# Crystals of space group Cm, calculated minimum direct gaps

The table below lists the minimum direct gaps of 12 crystals of space group Cm, calculated with SCAN in GPAW. The structures used here had been relaxed beforehand with PBE. The mean atomic mass in the table was taken from the formula, not calculated.

```json
[
  {"crystal": "Al8SbP7", "minimum direct gap (eV)": 0.81, "mean atomic mass (u)": 35},
  {"crystal": "Al5GaAsP5", "minimum direct gap (eV)": 2.16, "mean atomic mass (u)": 36},
  {"crystal": "BaSrTi2O6", "minimum direct gap (eV)": 3.03, "mean atomic mass (u)": 42},
  {"crystal": "YAlInN3", "minimum direct gap (eV)": 1.58, "mean atomic mass (u)": 45},
  {"crystal": "Ga5InN6", "minimum direct gap (eV)": 1.47, "mean atomic mass (u)": 46},
  {"crystal": "Al3GaAs3P", "minimum direct gap (eV)": 1.78, "mean atomic mass (u)": 51},
  {"crystal": "Rb2Na2Se3S3", "minimum direct gap (eV)": 0.67, "mean atomic mass (u)": 55},
  {"crystal": "Ga4AsP3", "minimum direct gap (eV)": 1.56, "mean atomic mass (u)": 56},
  {"crystal": "Ga8SbP7", "minimum direct gap (eV)": 0.72, "mean atomic mass (u)": 56},
  {"crystal": "Rb2K2Se3S3", "minimum direct gap (eV)": 1.21, "mean atomic mass (u)": 58},
  {"crystal": "Ga3AlAs4", "minimum direct gap (eV)": 0.67, "mean atomic mass (u)": 67},
  {"crystal": "SnPb2SeS2", "minimum direct gap (eV)": 0.56, "mean atomic mass (u)": 113}
]
```

Crystals with a higher mean atomic mass mostly had a smaller minimum direct gap, though not in every case. Al3GaAs3P and Al8SbP7 went against the tendency. The mean atomic mass was higher for Al3GaAs3P (51 u) than for Al8SbP7 (35 u), while the minimum direct gap of Al3GaAs3P (1.78 eV) was larger than that of Al8SbP7 (0.81 eV).

The mean minimum direct gap was 0.81 eV among the 3 crystals that contain selenium and 1.53 eV among the rest. The minimum direct gap ranged from 0.56 eV for SnPb2SeS2 to 3.03 eV for BaSrTi2O6.